Calculated Fermi velocity and volume per atom for crystals of two elements

Calculated with PBEsol in GPAW: Fermi velocity and volume per atom of 12 crystals of two elements.

| crystal | structure | mean Fermi velocity (×10⁵ m/s) | volume per atom (Å³) |
|---|---|---|---|
| TaP | NiAs type | 3.8 | 15.437 |
| WMo3 | Immm | 7.2 | 15.407 |
| GaSb | CsCl type | 12.7 | 22.093 |
| TiGa | P4/mmm | 4.2 | 15.200 |
| ZrS2 | fluorite | 3.4 | 19.722 |
| CuRu3 | Pmm2 | 3.0 | 12.978 |
| ZnAl | R-3m | 14.2 | 15.303 |
| Al2Rh | P4/mmm | 7.3 | 16.683 |
| CuAg | P3m1 | 11.2 | 14.267 |
| TaS | I4_1md | 5.2 | 15.039 |
| YSc | R-3m | 2.8 | 26.983 |
| Hf2Co | antifluorite | 3.5 | 19.003 |

Here the volume per atom varies without a clear connection to the Fermi velocity. Of all entries, YSc shows the largest volume per atom (26.983 Å³) and CuRu3 the smallest (12.978 Å³).